For each of 10 crystals of three elements, the table gives mean nearest-neighbour distance, density of states near the Fermi level, band gap and formation energy. Values are results of PBE+D3(BJ) calculations carried out with CP2K.

| crystal | structure | mean nearest-neighbour distance (Å) | DOS within 0.2 eV of the Fermi level (states/eV per atom) | band gap (eV) | formation energy (eV/atom) |
|---|---|---|---|---|---|
| Al3GaAu2 | Pmmm | 2.659 | 0.366 | 0.00 | -0.07 |
| Ag2HN | R3m | 1.658 | 0.183 | 0.00 | 0.66 |
| In2TeS2 | I4/mmm | 2.830 | 0.798 | 0.00 | -0.19 |
| SrSnTe3 | P6_3/mmc | 3.174 | 0.714 | 0.00 | -0.50 |
| Si2GeC | R3m | 2.039 | 0.080 | 0.00 | 0.38 |
| Hg2PBr | R-3m | 2.795 | 0.323 | 0.00 | -0.05 |
| Si3GeC2 | P3m1 | 1.971 | 0.256 | 0.00 | 0.19 |
| CaCdSb | P-62m | 3.064 | 0.507 | 0.00 | -0.56 |
| MgTl2As2 | R-3m | 2.823 | 0.306 | 0.00 | -0.04 |
| CaIn2Si2 | P4mm | 2.782 | 0.170 | 0.00 | 0.11 |

The mean nearest-neighbour distance and the formation energy broadly move in opposite directions: a larger mean nearest-neighbour distance usually comes with a lower formation energy. A counterexample is MgTl2As2 against Al3GaAu2: its mean nearest-neighbour distance is larger (2.823 Å against 2.659 Å), but its formation energy of -0.04 eV/atom is higher than the -0.07 eV/atom of Al3GaAu2. SrSnTe3 has the largest mean nearest-neighbour distance in this set (3.174 Å). The smallest value is that of Ag2HN (1.658 Å).

Band gaps calculated with PBE+D3(BJ) tend to be smaller than measured band gaps.